### Computed values of lattice parameter a and formation energy for crystals of space group P4/nmm that contain arsenic

The following values of lattice parameter a and formation energy were computed for 9 crystals of space group P4/nmm that contain arsenic. All calculations were performed with SevenNet-l3i5 in SevenNet.

| crystal | a (Å) | formation energy (eV/atom) |
|---|---|---|
| Mn2As | 3.612 | −0.2152 |
| NiRhAs | 3.610 | −0.4164 |
| ZrCuSiAs | 3.680 | −0.6129 |
| ZrAgSiAs | 3.798 | −0.5256 |
| LiZrSiAs | 3.667 | −0.8018 |
| LiFeAs | 3.699 | −0.4754 |
| LiMnAs | 3.664 | −0.4531 |
| YZnAsO | 3.977 | −1.8182 |
| ZrAuSiAs | 3.845 | −0.5043 |

If the crystals are compared pairwise, the one with the higher formation energy mostly has the smaller lattice parameter a. If ZrAuSiAs is compared with LiZrSiAs, the tendency is seen to be reversed. The formation energy of ZrAuSiAs (−0.5043 eV/atom) is higher than that of LiZrSiAs (−0.8018 eV/atom), whereas its lattice parameter a (3.845 Å) is larger than that of LiZrSiAs (3.667 Å). The series ZrCuSiAs 3.680 Å, ZrAgSiAs 3.798 Å, ZrAuSiAs 3.845 Å may be considered. A single element is replaced by the next one down its group each time, and the lattice parameter a is found to increase at every step. The lattice parameter a ranges from 3.610 Å for NiRhAs to 3.977 Å for YZnAsO.